**Values of surface energy and band gap calculated for films that contain zinc**

We calculated the surface energy and band gap of 12 films that contain zinc with AM05 in SIESTA and list the results below.

| crystal | crystal structure | film | surface energy (J/m²) | band gap (eV) |
|---|---|---|---|---|
| MgZn3O4(010) | Amm2 | 3.9 Å | 3.042 | 0.00 |
| VZn3(111) | Cu3Au type | 8.7 Å | 2.370 | 0.00 |
| ZnAl4Cu(100) | I422 | 6.2 Å | 1.301 | 0.00 |
| BaZn2As2(101) | I4/mmm | 3.9 Å | 0.697 | 0.81 |
| ZnSnSb2(110) | I-42d | 8.8 Å | 0.516 | 0.17 |
| Zn5TeSe2S2(100) | I-4m2 | 6.1 Å | 0.448 | 1.69 |
| ZnCd2SeS2(11-20) | P3m1 | 8.3 Å | 0.399 | 1.98 |
| MgZnSe2(11-20) | P3m1 | 8.2 Å | 0.359 | 2.56 |
| Zn3Cd2S5(11-20) | R3m | 3.9 Å | 0.331 | 2.91 |
| ZnHgS2(11-20) | R3m | 7.9 Å | 0.309 | 1.74 |
| ZnTe(11-20) | wurtzite | 10.7 Å | 0.269 | 2.15 |
| ZnCl2(110) | I-42d | 10.3 Å | 0.253 | 3.77 |

Crystals with a higher surface energy tend to have a smaller band gap. One departure from this trend concerns MgZnSe2(11-20) and ZnHgS2(11-20). Although the surface energy of MgZnSe2(11-20) is higher (0.359 J/m² versus 0.309 J/m²), its band gap is larger (2.56 eV versus 1.74 eV).